# Table of densities of states near the Fermi level for crystals that contain carbon

Below are the densities of states near the Fermi level of 9 crystals that contain carbon. They were calculated, not measured. The method was LDA+SOC, and the program was VASP. The crystal structures had been relaxed with PBEsol before these calculations. The column of mean atomic mass was not calculated. It is derived from each formula.

```
crystal  structure  DOS within 0.2 eV of the Fermi level (states/eV per atom)  mean atomic mass (u)
Zr4C3N        R-3m                                                      0.169                  51.9
SnGeSiC       P3m1                                                      0.227                  57.9
TaNbC2       P-6m2                                                      0.410                  74.5
TiTa3C4     P4/mmm                                                      0.331                  79.8
Ta3NbC4     P4/mmm                                                      0.312                  85.5
Hf4C3N        R-3m                                                      0.154                  95.5
TaGeSnC       P3m1                                                      0.629                  96.1
HfTa3C4     P4/mmm                                                      0.314                  96.2
GeSnPbC       P3m1                                                      0.287                 102.6
```

Sorting the crystals by density of states near the Fermi level does not put them in any clear order of mean atomic mass. TaGeSnC has the highest density of states near the Fermi level of the table, 0.629 states/eV per atom. Hf4C3N has the lowest, 0.154 states/eV per atom.